For 11 films with (010) faces, the electron affinity, band gap and ionisation energy were calculated with PBE0@PBE using GPAW and are given below. The geometries were taken from an earlier relaxation with PBE.

```
crystal	crystal structure	film	electron affinity (eV)	band gap (eV)	ionisation energy (eV)
Al2AsP(010)	Cm	6.0 Å	4.6	1.653	6.2
AlGaInAs3(010)	Imm2	4.2 Å	3.3	2.731	6.0
InAlN2(010)	Pmc2_1	5.8 Å	3.5	2.808	6.3
LiInSe2(010)	Pna2_1	12.8 Å	3.7	3.332	7.1
Zn2SeS(010)	Pmc2_1	13.7 Å	3.4	3.381	6.8
Ta2O5(010)	Pmmn	19.7 Å	3.7	3.567	7.2
SnSiO4(010)	Cmmm	13.0 Å	5.2	3.799	9.0
Cd4SeS3(010)	Cm	4.2 Å	3.2	3.892	7.1
GeO2(010)	Pbcn	5.4 Å	5.6	3.934	9.5
MgBe3O4(010)	Cm	5.7 Å	1.3	6.483	7.8
YTaO4(010)	P2/c	11.1 Å	2.4	6.771	9.2
```

- As a tendency, the ionisation energy is higher for the crystals with a larger band gap.
- The tendency fails for Cd4SeS3(010) and Ta2O5(010). Although Cd4SeS3(010) has the larger band gap, 3.892 eV against 3.567 eV, its ionisation energy of 7.1 eV is lower than the 7.2 eV of Ta2O5(010).
- A mean band gap of 2.397 eV is found for the 3 crystals that contain aluminium, against 4.395 eV for the remaining ones.
- YTaO4(010) shows the largest band gap in the table, 6.771 eV, while Al2AsP(010) shows the smallest, 1.653 eV.